The values below are calculated, not measured. They give the density of states near the Fermi level and net spin moment per atom of 12 crystals that contain cobalt, from AM05 runs in SIESTA 5.4.2. The atomic positions and cells had been relaxed with r2SCAN before these runs. The mean atomic mass comes from the formula alone, not from the calculations.

```
crystal      structure  DOS within 0.2 eV of the Fermi level (states/eV per atom)  mean atomic mass (u)  net moment per atom (μB)
CoSi         CsCl type                                                      0.959                    44                     0.186
CoNi2Ru3Si3      I-4m2                                                      1.168                    63                     0.201
Co3Au3Sn2         R-3m                                                      1.002                   126                     0.471
LuInCo2           Pmma                                                      1.349                   102                     0.611
YInCo2            Pmma                                                      1.415                    80                     0.629
TaAlCo6          P-6m2                                                      1.328                    70                     0.691
Al2FeCo4W         R-3m                                                      0.957                    66                     0.860
Al2FeCo4Mo        R-3m                                                      0.754                    55                     0.915
CrAl2FeCo4        R-3m                                                      0.639                    50                     0.995
Fe2Co2Pt           R3m                                                      1.176                    85                     1.829
Fe2Co2Pd           R3m                                                      1.186                    67                     1.831
Fe7Co            Im-3m                                                      0.736                    56                     2.312
```

Of all crystals here, YInCo2 has the highest density of states near the Fermi level. Its value is 1.415 states/eV per atom. The lowest density of states near the Fermi level belongs to CrAl2FeCo4, with 0.639 states/eV per atom. The table shows a trend. When the density of states near the Fermi level is higher, the mean atomic mass is mostly higher too.

Among the departures from this tendency is TaAlCo6. Its density of states near the Fermi level of 1.328 states/eV per atom exceeds the 1.002 states/eV per atom of Co3Au3Sn2, whereas its mean atomic mass (70 u) is lower than the 126 u found for Co3Au3Sn2. A further case does not fit either. For CoSi the density of states near the Fermi level is 0.959 states/eV per atom, and for Fe7Co it is 0.736 states/eV per atom. The density of states near the Fermi level of CoSi is therefore higher. Its mean atomic mass, however, is lower: 44 u for CoSi and 56 u for Fe7Co. Of the crystals here, 6 contain iron. For them the mean density of states near the Fermi level is 0.908 states/eV per atom, against 1.204 states/eV per atom for the others.